This table gives the volume per atom, shear modulus and maximum zone-centre phonon frequency without LO shift of 13 crystals that contain manganese. The values are results of calculations with PET-OMat-S in UPET. The column for mean atomic mass is taken from the formula alone, not from the calculations.

| crystal | structure | volume per atom (Å³) | shear modulus (GPa) | mean atomic mass (u) | max. phonon at Γ, no LO shift (cm⁻¹) |
|---|---|---|---|---|---|
| MnFeCo2Ni4 | Pmm2 | 11.11 | 86 | 57.93 | 281.16 |
| Mn2FeCoNi12 | Pmmm | 11.12 | 92 | 58.06 | 281.33 |
| Mn2Fe2Ni | Fmm2 | 11.28 | 54 | 56.05 | 295.10 |
| Mn3Ni | Cu3Au type | 11.29 | 91 | 55.88 | 257.16 |
| Mn2Fe5Pt | Amm2 | 12.03 | 63 | 73.02 | 300.41 |
| MnFe2Ni4Pd | Pmmm | 12.09 | 71 | 63.48 | 273.94 |
| Mn2Co5Pt3 | P3m1 | 12.60 | 67 | 98.98 | 275.54 |
| MgMnO2 | P3m1 | 13.25 | 37 | 27.81 | 495.95 |
| MnCoPdPt | Pmmm | 13.84 | 86 | 103.84 | 226.96 |
| MnCoPd2 | C2/m | 14.05 | 59 | 81.68 | 229.47 |
| MnPd7 | Cmmm | 15.16 | 49 | 99.98 | 206.15 |
| MnAl2FeSn2 | P-4m2 | 17.22 | 42 | 67.03 | 303.26 |
| BaMnPb2 | I4/mmm | 33.82 | 10 | 151.67 | 171.34 |

On the whole, the shear modulus is lower where the volume per atom is larger. This is a tendency, not a law. MnCoPdPt is an exception. Its volume per atom is larger than that of Mn2Fe2Ni (13.84 Å³ against 11.28 Å³). Yet its shear modulus, 86 GPa, is higher than that of Mn2Fe2Ni, 54 GPa. The mean shear modulus is 79 GPa among the 5 crystals that contain nickel. It is 52 GPa among all other entries. The crystals Mn2FeCoNi12 and Mn2Fe2Ni have almost equal volume per atom (11.12 Å³ and 11.28 Å³). Yet their shear modulus is clearly different (92 GPa and 54 GPa).

Whether all of these crystals can be made is not shown by such calculations. Some of them are purely theoretical.